## Computed band gaps for a set of crystals of space group Cm that contain oxygen

For 16 crystals of space group Cm that contain oxygen, the band gaps were determined by calculation. The method was mBJ and the code was VASP. The crystal structures had previously been relaxed with r2SCAN. The column for mean atomic mass is taken from the formula and is not a result of the calculations.

```
crystal      mean atomic mass (u)  band gap (eV)
Y2SiGeO7                       36           6.81
Lu2SiGeO7                      51           6.71
Al3GaO6                        25           5.79
Sc2SiGeO7                      28           5.77
LaLu5Sc2O12                    65           5.07
La2SiGeO7                      45           5.03
HfIn2SiO7                      50           4.94
In2SiGeO7                      40           4.73
LaYSc3BiO9                     48           4.00
MgZnO2                         30           3.91
ZrSnPb2O6                      72           3.49
ZrTiSnPb3O9                    68           3.35
CaVAsO6                        29           3.12
CaNbVO6                        31           3.05
Ta3NbN4O4                      63           2.88
MgCd2O3                        50           2.17
```

For the crystals listed, knowledge of the band gap gives little indication of the mean atomic mass. Y2SiGeO7 shows the largest band gap of the set (6.81 eV). At the other end lies MgCd2O3, with 2.17 eV.